Crystals that contain zinc: calculated formation energy, elastic constant C11 and elastic constant C13

The following table gives the formation energy, elastic constant C11 and elastic constant C13 of 7 crystals that contain zinc, as calculated with PBEsol in SIESTA.

```
crystal,structure,formation energy (eV/atom),C11 (GPa),C13 (GPa)
Mg2ZnCdO4,P4/mmm,-2.0164,262.3,99
ZnCdO2,P-4m2,-1.3584,172.9,128
MgZnSe2,P4/mmm,-0.8567,132.1,37
CaZn2SbAs,P3m1,-0.4835,110.5,33
Zn2TeSe,P3m1,-0.4046,95.2,41
Zn2PI,P3m1,-0.2801,95.0,9
LiZnC12,P6/mmm,0.2047,669.7,-1
```

The highest elastic constant C13 in the table was found for ZnCdO2 (128 GPa), the lowest for LiZnC12 (−1 GPa). A tendency was apparent for the formation energy to be lower in crystals whose elastic constant C13 was higher. This did not hold for ZnCdO2 and Mg2ZnCdO4. The elastic constant C13 of ZnCdO2, 128 GPa, exceeded that of Mg2ZnCdO4, 99 GPa, but the formation energy of ZnCdO2 was higher, at −1.3584 eV/atom against −2.0164 eV/atom.